# Elastic constant C44 and volume per atom across a set of crystals that contain magnesium

In the following table, 7 crystals that contain magnesium are compared by their elastic constant C44 and volume per atom. These values come from calculations with PBEsol+SOC in the unnamed plane-wave code. The mean atomic mass does not come from the calculations, since it is fixed by the chemical formula.

```
crystal                C44 (GPa)  volume per atom (Å³)  mean atomic mass (u)
KMgBi (P4/nmm)               9.8                33.161                    91
Mg3Sb2 (P-3m1)              17.3                25.751                    63
CsMgBi (P4/nmm)              6.8                37.539                   122
LiMgBi (half-Heusler)       21.8                22.919                    80
Mg3As2 (P-3m1)              27.3                20.999                    45
Mg3Bi2 (P-3m1)              15.6                27.738                    98
MgCuBi (half-Heusler)       32.7                21.299                    99
```

The elastic constant C44 ranges from 6.8 GPa for CsMgBi up to 32.7 GPa for MgCuBi. Crystals with a higher elastic constant C44 mostly have a smaller volume per atom, although this is a tendency and not a strict rule.

MgCuBi departs from this tendency: its elastic constant C44 is higher than that of Mg3As2 (32.7 GPa against 27.3 GPa), yet its volume per atom is larger (21.299 Å³ against 20.999 Å³). The series Mg3As2 27.3 GPa, Mg3Sb2 17.3 GPa, Mg3Bi2 15.6 GPa changes only one element, which moves down a group of the periodic table. The elastic constant C44 decreases at each step.